**Computed distance to the site's neighbours and change in volume per atom for point defects in crystals that contain sulfur**

For 10 point defects in crystals that contain sulfur, I calculated the distance to the site's neighbours and change in volume per atom with PET-OMat-S+D3(BJ) as implemented in UPET. The results are collected in the following table.

```
crystal    crystal structure                      defect  mean distance to neighbours (Å)  change in volume (%)
ZnS                   P6_3mc  Cr-doped, cell of 32 atoms                             2.34                   0.1
WMoS4                     Cm   P-doped, cell of 36 atoms                             2.45                  −0.3
WMoSe3S                 P3m1  Ta-doped, cell of 36 atoms                             2.50                   0.4
WMo3Se4S4               P3m1  Ta-doped, cell of 36 atoms                             2.55                   0.4
In2SeS                   R3m  As-doped, cell of 32 atoms                             2.60                   0.3
SnS2               CdI2 type  Sb-doped, cell of 27 atoms                             2.62                  −0.7
Ga3InSe3S               P3m1   I-doped, cell of 32 atoms                             2.78                   1.8
TiSnSeS3                P3m1  Te-doped, cell of 24 atoms                             2.79                   2.3
HfSeS                   P3m1                      25% Bi                             3.06                   1.9
HfTiSe2S2               P3m1  Bi-doped, cell of 24 atoms                             3.11                   0.7
```

The distance to the site's neighbours ranges from 2.34 Å for Cr-doped ZnS to 3.11 Å for Bi-doped HfTiSe2S2. In general, the change in volume per atom is larger where the distance to the site's neighbours is larger, though not in every case. The tendency does not hold for Sb-doped SnS2 and Ta-doped WMoSe3S. The distance to the site's neighbours of Sb-doped SnS2 is larger (2.62 Å, against 2.50 Å for Ta-doped WMoSe3S). Its change in volume per atom is smaller (−0.7 %, against 0.4 %). I find a mean distance to the site's neighbours of 2.77 Å for the 7 crystals that contain selenium, and 2.47 Å for the rest.